The table below lists the distance to the site's neighbours, maximum atomic spin moment and density of states near the Fermi level of 8 point defects in crystals that contain ruthenium. I calculated all values with PBEsol in VASP.

| crystal | crystal structure | defect | mean distance to neighbours (Å) | max. spin moment of an atom (μB) | DOS within 0.4 eV of the Fermi level (states/eV per atom) |
|---|---|---|---|---|---|
| Sr2TiRuO6 | P4/mmm | 8.33% N | 1.769 | 0.0 | 0.150 |
| Sr2ZrRuO6 | I4/m | 8.33% F | 2.160 | 1.2 | 0.331 |
| SrRuO3 | I4/mcm | 4.17% N | 1.787 | 1.2 | 0.550 |
| ScRu | CsCl type | Mn-doped, cell of 32 atoms | 2.641 | 2.6 | 0.894 |
| Fe2PtRu | P4/mmm | Mn-doped, cell of 32 atoms | 2.624 | 3.0 | 1.050 |
| Ru2P | antifluorite | Fe-doped, cell of 24 atoms | 2.422 | 2.2 | 1.055 |
| Y2CoRu3 | R-3m | 12.5% Hf | 3.024 | 0.7 | 1.108 |
| NiRu2 | P-3m1 | 5.56% Co | 2.583 | 0.5 | 1.324 |

- A larger distance to the site's neighbours usually goes with a higher density of states near the Fermi level here.
- Mn-doped ScRu and Fe-doped Ru2P go against this: with 2.641 Å against 2.422 Å, Mn-doped ScRu has the larger distance to the site's neighbours, while its density of states near the Fermi level (0.894 states/eV per atom) is lower than that of Fe-doped Ru2P (1.055 states/eV per atom).
- If I take the 3 crystals that contain oxygen, their distances to the site's neighbours average 1.905 Å. For the rest of the table the average is 2.659 Å.
- The largest distance to the site's neighbours in the table belongs to Y2CoRu3 with 12.5% Hf, at 3.024 Å, and the smallest to Sr2TiRuO6 with 8.33% N, at 1.769 Å.